The table below lists the degree of spin polarisation near the Fermi level and shear modulus of 15 crystals that contain titanium, all calculated with PBEsol in the unnamed plane-wave code.

| crystal | structure | degree of spin polarisation (%) | shear modulus (GPa) |
|---|---|---|---|
| TiCrCN | P4/mmm | 34.5 | 176.23 |
| Zr2TiMoN4 | P3m1 | 1.6 | 141.69 |
| TiAlRu | I4mm | 2.9 | 79.71 |
| TiAlCu | Imma | 17.0 | 84.12 |
| TiCo6AgC2 | P4/mmm | 51.7 | 105.56 |
| TiAlO3 | R3c | 99.6 | 89.61 |
| Ti2TaW | F-43m | 0.0 | 49.67 |
| TiTaCN | P-6m2 | 0.6 | 119.42 |
| TiTaCu2 | P4/mmm | 4.5 | 37.16 |
| Ti3CrN4 | P-6m2 | 19.7 | 183.68 |
| Ti3Ni2 | P-3m1 | 10.6 | 32.98 |
| Ti2VPt | Heusler | 58.7 | 70.36 |
| MgTiPt2 | P4/mmm | 0.4 | 80.75 |
| Ca2TiFeO6 | P4/mmm | 60.5 | 104.36 |
| TiAl2Pt | Heusler | 61.7 | 58.82 |

Knowing the shear modulus of a crystal in this table does not tell us much about its degree of spin polarisation near the Fermi level. The highest degree of spin polarisation near the Fermi level we found belongs to TiAlO3, at 99.6 %. The lowest belongs to Ti2TaW, at 0.0 %.